Using GPAW with PBE, we calculated the minimum direct gap, mean nearest-neighbour distance, electron affinity and ionisation energy of 7 single layers. The table summarizes the values.

| crystal | minimum direct gap (eV) | mean nearest-neighbour distance (Å) | electron affinity (eV) | ionisation energy (eV) |
|---|---|---|---|---|
| WO2 | 1.9 | 2.0509 | 4.969 | 6.35 |
| PbF4 | 2.9 | 2.0585 | 7.818 | 10.51 |
| Re2WS6 | 0.6 | 2.4095 | 4.321 | 4.69 |
| ZrTiPt2S8 | 0.7 | 2.4381 | 5.385 | 6.02 |
| CuInS2 | 1.1 | 2.5137 | 4.556 | 5.67 |
| Cd2SnBr6 | 2.8 | 2.8376 | 3.847 | 6.46 |
| Sb4Te2Se3S | 0.8 | 2.8687 | 4.695 | 5.16 |

Of the crystals in the table, PbF4 has the largest minimum direct gap, at 2.9 eV, and Re2WS6 has the smallest, at 0.6 eV. In most cases, a larger minimum direct gap goes together with a higher ionisation energy. Comparing CuInS2 with ZrTiPt2S8 shows an exception. The minimum direct gap of CuInS2 is larger (1.1 eV against 0.7 eV), while its ionisation energy is lower (5.67 eV against 6.02 eV). The mean minimum direct gap is 0.8 eV for the 4 crystals that contain sulfur, and 2.5 eV for all the others.